### Crystals of space group R3m that contain oxygen: band gaps

Below are calculated band gaps for 8 crystals of space group R3m that contain oxygen. Method: LDA (VWN), program: FLEUR. Before these calculations, the structures had been relaxed with PBEsol. Mean atomic mass is listed for reference. It follows from the formula.

```
crystal    band gap (eV)  mean atomic mass (u)
Al2O3               4.11                  20.4
SrZrO3              3.43                  45.4
ScZnGaO4            2.38                  34.9
CaTiO3              2.30                  27.2
BaSrTi2O6           2.08                  41.7
LaLuCO              0.00                  85.5
BaPbO3              0.00                  78.5
LaYCO               0.00                  64.0
```

There is a rough inverse trend. A larger band gap usually comes with a lower mean atomic mass. This does not hold for SrZrO3 and CaTiO3, though: the band gap of SrZrO3 is larger (3.43 eV compared with 2.30 eV), yet its mean atomic mass is higher than that of CaTiO3 (45.4 u compared with 27.2 u).